The following 8 crystals of four elements are listed with their band gap and volume per atom, as calculated with WC in the program Quantum ESPRESSO 7.5. The mean atomic mass follows from the formula alone and does not come from the calculations.

```
crystal     structure  mean atomic mass (u)  band gap (eV)  volume per atom (Å³)
ScAl2B3N6        P31m                    18           3.51                  8.82
Na2TaNbO6         R-3                    42           2.30                 11.93
LaYMgO4          I4mm                    45           2.70                 12.63
PbSbAsO6         P312                    56           1.94                 13.79
TiSnPb2O6        P4mm                    68           1.75                 13.08
ZrHfRu4Si4     P4/mmm                    79           0.00                 15.32
CoNiPdRu         Pmmm                    81           0.00                 12.46
AlCoAgIr        F-43m                    97           0.00                 13.77
```

A mean band gap of 2.17 eV is found for the 4 crystals that contain oxygen, against 0.88 eV for all other entries. As a rule, a larger band gap goes with a lower mean atomic mass, though the pattern is not strict. The trend does not hold everywhere. Compared with Na2TaNbO6, LaYMgO4 has a larger band gap (2.70 eV against 2.30 eV), but its mean atomic mass is higher (45 u against 42 u).